Density and density of states near the Fermi level for crystals that contain platinum

The table lists density and density of states near the Fermi level for 7 crystals that contain platinum, calculated with PBE in SIESTA.

| crystal | density (g/cm³) | DOS within 0.2 eV of the Fermi level (states/eV per atom) |
|---|---|---|
| Pt4Si3Ge3 (P-6m2) | 10.2 | 0.359 |
| AuPt3 (C2/c) | 20.0 | 1.323 |
| NiPt5SiGe3 (Amm2) | 13.3 | 0.422 |
| NiPt3Si4 (I4mm) | 11.1 | 0.183 |
| PtBi2 (P31m) | 12.5 | 0.432 |
| PdPt3Ge4 (Pm) | 12.0 | 0.279 |
| PdPtSiGe (Pm) | 10.3 | 0.259 |

Density ranges from 10.2 g/cm³ for Pt4Si3Ge3 to 20.0 g/cm³ for AuPt3. By and large, the crystals with the higher density are also those with the higher density of states near the Fermi level. NiPt3Si4 and Pt4Si3Ge3 break the pattern. The density of NiPt3Si4 is higher (11.1 g/cm³ against 10.2 g/cm³), but its density of states near the Fermi level is lower (0.183 states/eV per atom against 0.359 states/eV per atom).